**Worked example: minimum direct gaps of crystals that contain sulfur**

Here we look at 7 crystals that contain sulfur. Their minimum direct gaps, given in the table, come from calculations with TPSS carried out in VASP 6.6.1. The crystal structures used here had been relaxed beforehand with another method, r2SCAN+D3(BJ). The mean atomic mass is simply obtained from the formula of each crystal, not from the calculations.

| crystal | structure | minimum direct gap (eV) | mean atomic mass (u) |
|---|---|---|---|
| HfSn3S8 | C2/m | 1.2 | 65.9 |
| Sn2SeS3 | C2/m | 1.2 | 68.8 |
| MoSeS | R3m | 1.6 | 69.0 |
| Sn2Se3S | Cm | 1.0 | 84.4 |
| Sn2Se3S | Pc | 0.9 | 84.4 |
| Sn4Se7S | Pm | 0.8 | 88.3 |
| In3TeSeS | Cm | 0.7 | 97.2 |

The minimum direct gap ranges from 0.7 eV for In3TeSeS up to 1.6 eV for MoSeS. There is a general tendency for the minimum direct gap to be smaller in crystals whose mean atomic mass is higher, even if not every pair follows it.

MoSeS and HfSn3S8 go against this tendency. MoSeS has the higher mean atomic mass (69.0 u against 65.9 u), yet its minimum direct gap is larger: 1.6 eV against 1.2 eV. Compare Sn2SeS3 and MoSeS. Their mean atomic mass is almost equal (68.8 u and 69.0 u), while the minimum direct gap is 1.2 eV for the first and 1.6 eV for the second.